For 12 sheets that contain oxygen, the electron affinity, minimum direct gap and energy above the bulk were computed with CP2K using LDA. The values are collected in the table below.

\begin{tabular}{lrrrr}
\hline
crystal & form & electron affinity (eV) & minimum direct gap (eV) & energy above the bulk (J/m²) \\
\hline
Tl2O & 3 layers & 4.466 & 0.7 & 0.3 \\
LaBiS2O & single layer & 4.633 & 0.8 & 0.5 \\
SnPbO2 & 4 layers & 3.235 & 1.6 & 0.3 \\
SnO & 3 layers & 4.264 & 1.8 & 0.5 \\
MgSnO2 & single layer & 3.526 & 2.3 & 0.4 \\
PbO & 2 layers & 2.795 & 2.6 & 0.3 \\
Si2CO2 & 3 layers & 4.939 & 2.7 & 0.2 \\
BiClO & 2 layers & 5.332 & 2.9 & 0.4 \\
CdBiClO2 & single layer & 3.869 & 3.2 & 0.8 \\
SnO2 & single layer & 6.221 & 3.2 & 0.3 \\
LaIO & single layer & 3.049 & 3.8 & 0.2 \\
Ge3Sb2O9 & single layer & 2.267 & 4.2 & 0.8 \\
\hline
\end{tabular}

The largest electron affinity in the table, 6.221 eV, belongs to SnO2, whereas Ge3Sb2O9 has the smallest, 2.267 eV. Across these crystals, electron affinity and minimum direct gap appear to vary independently of one another.